This brief covers 11 crystals of space group P-3m1. The band gaps in the table come from my rSCAN calculations in GPAW. All calculations start from structures relaxed with PBE+D3(BJ). The column for mean atomic mass is derived from each formula, not computed.

```json
[
  {"crystal": "Pt3Se2S4", "band gap (eV)": 0.000, "mean atomic mass (u)": 97},
  {"crystal": "WMoSe4", "band gap (eV)": 0.851, "mean atomic mass (u)": 99},
  {"crystal": "WMoSe2S2", "band gap (eV)": 0.387, "mean atomic mass (u)": 84},
  {"crystal": "NbWSe4", "band gap (eV)": 0.000, "mean atomic mass (u)": 99},
  {"crystal": "Re2TeSe3", "band gap (eV)": 0.000, "mean atomic mass (u)": 123},
  {"crystal": "CaH2O2", "band gap (eV)": 4.903, "mean atomic mass (u)": 15},
  {"crystal": "Mo2TeSe3", "band gap (eV)": 0.312, "mean atomic mass (u)": 93},
  {"crystal": "TaMoSe4", "band gap (eV)": 0.000, "mean atomic mass (u)": 99},
  {"crystal": "ZrSeS", "band gap (eV)": 0.665, "mean atomic mass (u)": 67},
  {"crystal": "Sn3Se2S4", "band gap (eV)": 1.073, "mean atomic mass (u)": 71},
  {"crystal": "TaWSe4", "band gap (eV)": 0.000, "mean atomic mass (u)": 113}
]
```

As a rule, the band gap is smaller where the mean atomic mass is higher, with some exceptions. Compare WMoSe4 with Mo2TeSe3: WMoSe4 has the higher mean atomic mass (99 u versus 93 u), but a band gap (0.851 eV) that is larger than that of Mo2TeSe3 (0.312 eV).